### Calculated density and mean nearest-neighbour distance for crystals of space group R-3m

For this exercise we calculated the density and mean nearest-neighbour distance of 12 crystals of space group R-3m with PET-OMat-S, using UPET, and collected the results in the table. No calculation is behind the mean atomic mass. The formula of each crystal determines it.

| crystal | density (g/cm³) | mean atomic mass (u) | mean nearest-neighbour distance (Å) |
|---|---|---|---|
| K3NaCrCl6 | 2.03 | 37 | 2.7280 |
| Si7C | 2.32 | 26 | 2.2218 |
| ZrSiS4 | 3.78 | 41 | 2.4572 |
| MnB2 | 5.54 | 26 | 1.8548 |
| CdSnSeS | 5.82 | 86 | 2.8619 |
| NaAuBr2 | 6.03 | 95 | 2.9482 |
| Sb3As | 6.13 | 110 | 2.7517 |
| Li4TaRh3O8 | 6.68 | 40 | 2.0664 |
| LuRuS2 | 8.44 | 85 | 2.5330 |
| Nb7Co6 | 8.87 | 77 | 2.5662 |
| Fe5Ni3Pt2 | 11.07 | 85 | 2.4489 |
| RhRu | 12.18 | 102 | 2.6986 |

Compare the mean atomic mass with the mean nearest-neighbour distance: where one is higher, the other is usually larger too. Fe5Ni3Pt2 and K3NaCrCl6 go against this. The mean atomic mass is higher for Fe5Ni3Pt2 (85 u) than for K3NaCrCl6 (37 u), whereas the mean nearest-neighbour distance of Fe5Ni3Pt2, 2.4489 Å, is smaller than that of K3NaCrCl6, 2.7280 Å. No crystal in the table exceeds NaAuBr2 in mean nearest-neighbour distance (2.9482 Å), and none falls below MnB2 (1.8548 Å).